Crystals of space group C2/m: calculated minimum direct gaps

For 6 crystals of space group C2/m I calculated the minimum direct gaps with PBE, running the calculations in GPAW 26.7.0 with local orbitals. The results are in the table that follows. All structures come from an earlier relaxation with PBEsol. The column for mean atomic mass needs no calculation. It follows from the formula of each crystal.

```
crystal  minimum direct gap (eV)  mean atomic mass (u)
Ga2O3                      2.229                 37.49
AlGaO3                     3.236                 28.94
ScInO3                     2.990                 41.55
GaInO3                     1.361                 46.51
AlInO3                     2.050                 37.96
Al2O3                      4.810                 20.39
```

The minimum direct gap ranges from 1.361 eV for GaInO3 to 4.810 eV for Al2O3. As a tendency, the minimum direct gap falls as the mean atomic mass rises in this table. ScInO3 and Ga2O3 go against this: with 41.55 u against 37.49 u, ScInO3 has the higher mean atomic mass, while its minimum direct gap (2.990 eV) is larger than that of Ga2O3 (2.229 eV). The mean minimum direct gap is 2.134 eV for the 3 crystals that contain indium and 3.425 eV for all other crystals here.